**Crystals of three elements and their basal-plane phonon-limited hole mobility at 300 K, c-axis phonon-limited electron mobility at 300 K and shear modulus**

For 6 crystals of three elements I have computed the basal-plane phonon-limited hole mobility at 300 K, c-axis phonon-limited electron mobility at 300 K and shear modulus with PBEsol, using Quantum ESPRESSO. The results are collected in the table below. Mobilities combine HSE06 bands (VASP) with GGA electron–phonon couplings (Quantum ESPRESSO).

| crystal | basal-plane phonon-limited hole mobility at 300 K (cm²/(V s)) | c-axis phonon-limited electron mobility at 300 K (cm²/(V s)) | shear modulus (GPa) |
|---|---|---|---|
| CdZnS2 (P-4m2) | 46.1 | 401.1 | 24 |
| InBN2 (P-4m2) | 87.1 | 686.4 | 114 |
| Zn2SeS (P-4m2) | 77.8 | 547.1 | 31 |
| CdZnS2 (P3m1) | 30.9 | 401.3 | 23 |
| NaYSe2 (R-3m) | 43.7 | 31.1 | 27 |
| Al2GaN3 (P3m1) | 46.1 | 482.2 | 114 |

On the whole, crystals with a higher shear modulus also have a higher basal-plane phonon-limited hole mobility at 300 K, although the rule is not without exceptions. A counterexample: Al2GaN3 (shear modulus 114 GPa, basal-plane phonon-limited hole mobility at 300 K 46.1 cm²/(V s)) and Zn2SeS (shear modulus 31 GPa, basal-plane phonon-limited hole mobility at 300 K 77.8 cm²/(V s)). The shear modulus of Al2GaN3 is higher, yet its basal-plane phonon-limited hole mobility at 300 K is lower.